**Computed bulk modulus, longitudinal speed of sound, transverse speed of sound and shear modulus for a set of crystals of space group P4/mmm that contain ruthenium**

In the table, 12 crystals of space group P4/mmm that contain ruthenium are listed together with their bulk modulus, longitudinal speed of sound, transverse speed of sound and shear modulus, obtained from PET-OMat-S calculations performed in UPET.

| crystal | bulk modulus (GPa) | longitudinal speed of sound (km/s) | transverse speed of sound (km/s) | shear modulus (GPa) |
|---|---|---|---|---|
| FeRu | 118.16 | 5.25 | 3.5 | 131.5 |
| TaAl2Ru3 | 210.97 | 5.92 | 3.3 | 112.3 |
| Co5NiRu2 | 176.56 | 5.68 | 3.3 | 108.3 |
| Sc2AlRu | 104.99 | 5.89 | 3.2 | 53.2 |
| TaAlRu2 | 219.44 | 5.66 | 3.1 | 111.5 |
| TiGaRu2 | 201.65 | 5.85 | 3.1 | 89.2 |
| CoRuSi4 | 155.88 | 6.35 | 2.9 | 44.9 |
| Fe2PtRu | 154.12 | 4.65 | 2.7 | 92.8 |
| TaNbRu2 | 225.34 | 5.16 | 2.5 | 75.0 |
| TaCu2Ru | 201.57 | 4.89 | 2.4 | 68.5 |
| TaRu | 246.08 | 4.78 | 2.1 | 65.9 |
| Ti2TaRu4W | 232.47 | 4.92 | 1.9 | 41.7 |

When the crystals are compared in pairs, the one with the higher transverse speed of sound usually also has the higher shear modulus. A counterexample is Sc2AlRu, whose transverse speed of sound (3.2 km/s) is higher than that of Fe2PtRu (2.7 km/s) but whose shear modulus (53.2 GPa) is lower than the value for Fe2PtRu (92.8 GPa). The lowest shear modulus was calculated for Ti2TaRu4W, 41.7 GPa, whereas FeRu reaches the highest shear modulus in the set, 131.5 GPa.